### Computed minimum optical phonon frequency and mean nearest-neighbour distance across crystals of three elements

For 14 crystals of three elements, the table gives the minimum optical phonon frequency and mean nearest-neighbour distance. These are calculated values, obtained with PBEsol in the unnamed plane-wave code.

```
crystal,structure,min. optical phonon at Γ (cm⁻¹),mean nearest-neighbour distance (Å)
Sc2InN3,C2/c,132.67,2.2188
WSiGe,Fdd2,127.73,2.6196
MoSiC,I4mm,122.15,2.2697
TiCoIr2,P4mm,112.50,2.4953
Al7As6P,R3,98.38,2.4265
PdSnCl6,R-3,78.45,2.4360
V2AgSb3,P-4m2,76.47,2.7689
Al5InSb6,C222,47.20,2.6776
LuCdGe,P6_3mc,29.41,2.8316
VTlO3,Pbcm,22.26,1.9058
InAsS2,P-6m2,-38.84,2.5834
ZrTiS4,P2/c,-69.82,2.3988
Ba6Pd5O15,R32,-239.65,2.1354
Sc6BN7,C2/m,-606.69,2.1112
```

Of all entries, LuCdGe has the largest mean nearest-neighbour distance (2.8316 Å) and VTlO3 has the smallest mean nearest-neighbour distance (1.9058 Å). If you sort the entries by mean nearest-neighbour distance, the minimum optical phonon frequency does not follow any clear pattern.

The phonon frequencies below follow the usual convention, with imaginary values printed as negative numbers. Their presence means this form of the structure is not stable.